The table lists the band gap and volume per atom of 10 crystals of space group P3m1, calculated with r2SCAN in VASP 6.6.1.

```
crystal  band gap (eV)  volume per atom (Å³)
GeSn2              0.0                  31.0
In2PN              0.0                  20.4
In4Sb3N            0.0                  30.0
SiSn2              0.0                  29.9
BeSnSb2            0.0                  28.4
Ga2BAs3            0.3                  19.7
Ga3As2P            1.3                  21.9
Ga4AsP3            1.4                  20.9
SiC2               1.6                   8.9
AlGa2P3            1.9                  20.4
```

Crystals with a larger band gap mostly have a smaller volume per atom, though not without exception. The tendency does not hold for Ga3As2P and In2PN. With 1.3 eV against 0.0 eV, Ga3As2P leads in band gap, while its volume per atom of 21.9 Å³ is larger than the 20.4 Å³ of In2PN.